Calculated outward shift of the neighbours and maximum gap near the Fermi level for point defects in crystals that contain carbon

The table lists outward shift of the neighbours and maximum gap near the Fermi level for 6 point defects in crystals that contain carbon. All values were calculated with PBE in VASP.

```
crystal,crystal structure,defect,mean outward shift of neighbours (Å),max. gap near the Fermi level (eV)
Si5SnC6,P3m1,"C-on-Si antisite (site 1 of 5), cell of 36 atoms",-0.2,0.711
ZnCdC2O6,R-3,"Zn-on-Cd antisite, cell of 40 atoms",-0.1,3.026
CaCN2,R-3m,"N-on-C antisite, cell of 32 atoms",0.0,3.201
SiC,P6_3mc,"C vacancy (site 1 of 3), cell of 47 atoms",0.0,0.827
Cs2CdFeC6N6,Fm-3m,"C-on-N antisite, cell of 32 atoms",0.1,3.308
KCaCO3F,P-6m2,"Ca vacancy, cell of 27 atoms",0.1,5.062
```

The outward shift of the neighbours and the maximum gap near the Fermi level tend to rise together. The C vacancy in SiC and the Zn-on-Cd antisite in ZnCdC2O6 go against the tendency. The outward shift of the neighbours is larger for the C vacancy in SiC, at 0.0 Å against -0.1 Å. Its maximum gap near the Fermi level is still smaller, at 0.827 eV against 3.026 eV.